The values in the table are the ionisation energy, electron affinity and band gap of 6 films that contain indium, each calculated with RPBE+D3(BJ) in PySCF. Before these calculations, the crystal structures had been relaxed with PBEsol.

```
crystal,crystal structure,film,ionisation energy (eV),electron affinity (eV),band gap (eV)
Al3In2P5(100),Imm2,4.0 Å,5.8,3.596,2.21
AlInAs2(11-20),R3m,8.3 Å,5.0,3.730,1.28
In2AsP(110),–,"9 Å, P at the surface",5.2,4.168,0.99
InAs(110),–,"9 Å, As at the surface",4.8,3.899,0.95
In2SbAs(110),–,"9 Å, Sb at the surface",4.4,3.656,0.73
In2AsN(110),–,"9 Å, N at the surface",4.7,4.534,0.18
```

The ionisation energy and the band gap tended to go up together in this table. One exception was In2AsP(110) compared with AlInAs2(11-20). Its ionisation energy was higher, at 5.2 eV versus 5.0 eV, but its band gap, at 0.99 eV, was smaller than the 1.28 eV of AlInAs2(11-20). Among these crystals, Al3In2P5(100) had the highest ionisation energy, at 5.8 eV, and In2SbAs(110) the lowest, at 4.4 eV.